# Table of maximum atomic spin moments for crystals that contain oxygen

We computed the maximum atomic spin moments of 9 crystals that contain oxygen at the optB86b-vdW+U level in VASP, and the table gathers the values. We used structures that had previously been relaxed with PBEsol. The mean atomic mass is not produced by the calculations but is fixed by the formula.

```
crystal,structure,max. spin moment of an atom (μB),mean atomic mass (u)
MnAl2O4,spinel,4.6,24.7
TiCrO4,Pmn2_1,2.3,27.3
TiMnO4,Pmn2_1,3.1,27.8
ZnCr2O4,spinel,2.9,33.3
ScTiAlBiO6,R3,0.5,42.5
MgCd2CoO4,Cm,2.7,46.5
Fe2SeO,Cmmm,3.5,51.7
Ce2SO2,P-3m1,1.0,68.9
Gd2O3,P-3m1,6.8,72.5
```

Knowing the mean atomic mass of a crystal in this set says little about its maximum atomic spin moment. Of the crystals listed, 3 contain titanium. Their maximum atomic spin moment averages 2.0 μB, against 3.6 μB for the remaining ones. Gd2O3 has the largest maximum atomic spin moment in the table, at 6.8 μB, and ScTiAlBiO6 has the smallest maximum atomic spin moment, at 0.5 μB.